This table gives calculated values of the surface energy and ionisation energy for 15 films with (11-20) faces, with every calculation done in VASP 6.6.1 at the PBEsol level.

```
crystal	crystal structure	film	surface energy (J/m²)	ionisation energy (eV)
InAlSb2(11-20)	R3m	9.0 Å	0.50	4.8
HfTiCo2Sb2(11-20)	R3m	4.2 Å	1.88	4.1
NiP2O6(11-20)	P-31m	9.0 Å	1.32	7.0
Al4SbP3(11-20)	R3m	4.0 Å	0.64	5.7
SrPbF4(11-20)	R-3m	6.2 Å	0.45	5.8
Hf2NiPtGe2(11-20)	R3m	8.4 Å	2.24	4.2
Al2Ga2InAs5(11-20)	R3m	4.1 Å	0.56	5.4
InCuO2(11-20)	P6_3/mmc	8.3 Å	0.95	4.6
Al2GaIn2P5(11-20)	R3m	4.0 Å	0.65	5.7
LaYO3(11-20)	P3m1	7.6 Å	1.15	4.2
Zn2Hg3Te4Se(11-20)	R3m	8.8 Å	0.15	5.1
RbBa2PCl2(11-20)	P-6m2	8.9 Å	0.42	2.8
AlGa2P2N(11-20)	P3m1	5.5 Å	0.79	5.3
SrZn2P2(11-20)	P-3m1	6.1 Å	0.79	3.9
NaBiS2(11-20)	R-3m	8.0 Å	0.45	4.8
```

The two ends of the range of ionisation energy are NiP2O6(11-20), with the highest ionisation energy of 7.0 eV, and RbBa2PCl2(11-20), with the lowest ionisation energy of 2.8 eV. There is no clear link between the ionisation energy and the surface energy in the data collected here.